The values below are calculated with PET-OMat-S in UPET and cover the distance to the site's neighbours, substitution energy and change in volume per atom of 17 niobium-doped crystals.

| crystal | crystal structure | defect | mean distance to neighbours (Å) | substitution energy (eV) | change in volume (%) |
|---|---|---|---|---|---|
| Zr3HfO8 | I-42m | Nb-doped, cell of 48 atoms | 1.9427 | 2.805 | -0.6 |
| TiO2 | P4_2/mnm | Nb-doped, cell of 24 atoms | 2.0151 | 1.504 | 2.1 |
| HfTiO4 | I-4m2 | Nb-doped, −1.6% biaxial strain in the (001) plane, cell of 30 atoms | 2.0183 | 1.713 | 1.4 |
| Ta2O5 | Cmmm | Nb-doped, cell of 28 atoms | 2.0269 | 1.180 | 0.3 |
| HfSiO4 | I4_1/amd | Nb-doped, cell of 36 atoms | 2.1699 | 3.923 | -0.5 |
| TiVCN | R3m | Nb-doped, cell of 28 atoms | 2.1742 | 1.309 | 1.3 |
| HfTi2MoN4 | P3m1 | Nb-doped, cell of 32 atoms | 2.2287 | 1.026 | -0.4 |
| Hf4N3 | R3m | Nb-doped, cell of 28 atoms | 2.2843 | 0.761 | -0.7 |
| Hf3TiN4 | Pm-3m | Nb-doped, cell of 32 atoms | 2.3189 | 1.377 | 0.5 |
| TiCrP | P-62m | Nb-doped, cell of 27 atoms | 2.7070 | 0.739 | 2.6 |
| Ir | fcc | Nb-doped, cell of 36 atoms | 2.7487 | -1.836 | 0.6 |
| HfSi2 | Cmcm | Nb-doped, cell of 30 atoms | 2.7618 | 0.446 | -0.9 |
| ZrNi5 | F-43m | Nb-doped, cell of 24 atoms | 2.7639 | 0.849 | -1.0 |
| TiTaSi4 | F222 | Nb-doped, cell of 36 atoms | 2.8707 | -0.003 | 0.4 |
| TiAu4 | I4/m | Nb-doped, cell of 30 atoms | 2.9038 | 1.270 | 0.5 |
| Ti2Sn | P6_3/mmc | Nb-doped, cell of 36 atoms | 3.0452 | 0.069 | 0.0 |
| HfMo2 | cubic Laves | Nb-doped, cell of 24 atoms | 3.1575 | 0.597 | -0.5 |

The distance to the site's neighbours and the substitution energy run in opposite directions, with a larger distance to the site's neighbours generally going with a lower substitution energy. Nb-doped TiAu4 departs from this trend: its distance to the site's neighbours is larger than that of Nb-doped TiCrP (2.9038 Å against 2.7070 Å), yet its substitution energy is higher (1.270 eV against 0.739 eV).

Nb-doped HfMo2 and Nb-doped Ir form a further counterexample. Although Nb-doped HfMo2 has the larger distance to the site's neighbours (3.1575 Å versus 2.7487 Å), it has a higher substitution energy, with 0.597 eV against -1.836 eV for Nb-doped Ir. The substitution energy separates Nb-doped Ir (-1.836 eV) clearly from Nb-doped ZrNi5 (0.849 eV), even though their values of distance to the site's neighbours are nearly equal at 2.7487 Å and 2.7639 Å. The defect energies describe neutral defects, with atoms exchanged with the pure elements.